Effective hole mass and band gap computed for sheets that contain sulfur

What follows is a table of effective hole mass and band gap for 7 sheets that contain sulfur, computed with r2SCAN+D3(BJ)-ATM in the unnamed plane-wave code.

```
crystal           form  hole mass (mₑ)  band gap (eV)
ZrS3      single layer           0.519          1.512
NbReMoS6  single layer           3.040          1.212
CaBiS2F       2 layers           0.090          0.822
ZrTiS6    single layer           0.497          0.885
TiS3      single layer           0.470          0.529
Sn4Se5S3      2 layers           0.421          1.109
MoS2          2 layers           1.104          1.267
```

NbReMoS6 has the largest effective hole mass in the table, at 3.040 mₑ. The smallest effective hole mass belongs to CaBiS2F, at 0.090 mₑ. On the whole, the band gap goes up with the effective hole mass: where the effective hole mass is larger, the band gap is mostly larger too. Compare NbReMoS6 with ZrS3: the effective hole mass is 3.040 mₑ for NbReMoS6 and 0.519 mₑ for ZrS3, so NbReMoS6 has the larger effective hole mass. Even so, its band gap of 1.212 eV is smaller than the 1.512 eV of ZrS3.